Band gaps of crystals that contain arsenic

Below are 13 crystals that contain arsenic. Their band gaps were calculated with WC. The program was FLEUR. Structure relaxation was done separately, with PBEsol. Note the difference between the columns. The mean atomic mass follows from the formula, not from the calculations.

```
crystal              mean atomic mass (u)  band gap (eV)
Li6AsN (P-6m2)                      16.32           0.29
AlB2AsP2 (P3m1)                     30.91           0.00
Al3Ga3As2PN3 (P31m)                 42.75           0.00
Ca3AsBr3 (Pm-3m)                    62.12           1.51
VNiAs2 (Pmn2_1)                     64.87           0.00
AlGa2As3 (Imm2)                     65.20           0.76
Ga3AlAs4 (Pmm2)                     66.98           0.70
Ag3AsS3 (R3c)                       70.67           0.80
GaInAsP (P3m1)                      72.61           0.22
SrRu2As2 (I4/mmm)                   87.92           0.00
TaNbAsP (Imm2)                      94.94           0.00
TaCu3As2I2 (Cmm2)                   96.90           0.43
Au5As (R32)                        176.63           0.00
```

Averaged over the 4 crystals that contain phosphorus, the band gap is 0.06 eV. Averaged over the others, it is 0.50 eV. There is no clear link between the band gap and the mean atomic mass in this set.